Crystals that contain titanium: calculated band gaps

Calculations with G0W0@r2SCAN in VASP provide the band gaps of the 19 crystals that contain titanium compiled below. Geometries were taken from a prior relaxation with r2SCAN. The column for mean atomic mass is derived from the formula and does not depend on the calculations.

```
crystal             mean atomic mass (u)  band gap (eV)
HfTiPb2O6 (P4/mmm)                  73.7           2.98
Ca3HfTiO7 (I4mm)                    38.2           3.70
HfTi7O16 (P1)                       32.1           3.88
TiSi3O8 (Cmmm)                      21.7           4.17
TiAl2Ru (F-43m)                     50.7           0.59
Ti2CN4 (P-3m1)                      23.4           1.81
Ti3GeO8 (P-4m2)                     28.7           6.20
TiVO3 (R3c)                         29.4           0.68
TiRuO3 (R3c)                        39.4           0.99
Hf3TiO8 (Cmmm)                      59.3           3.17
Mg2ZrTiO6 (P4/mmm)                  28.4           1.72
BaTiF6 (R-3m)                       37.4           8.52
Ba2HfTiO6 (P4/mmm)                  59.7           3.42
TiSi2GeO8 (Pm)                      25.4           3.56
TiGe3O8 (P-4m2)                     32.8           6.96
Ca2ZrTiO6 (P4/mmm)                  31.5           3.58
HfTi3O8 (R-3m)                      37.5           2.53
Ti3GeO8 (Pmmm)                      28.7           2.97
Sr2ZrTiO6 (P4/mmm)                  41.0           3.62
```

BaTiF6 has the largest band gap in the table (8.52 eV), and TiAl2Ru the smallest band gap (0.59 eV). The table reveals no consistent connection between band gap and mean atomic mass. Along Mg2ZrTiO6 1.72 eV, Ca2ZrTiO6 3.58 eV, Sr2ZrTiO6 3.62 eV, where one element descends its group in the periodic table, every step raises the band gap.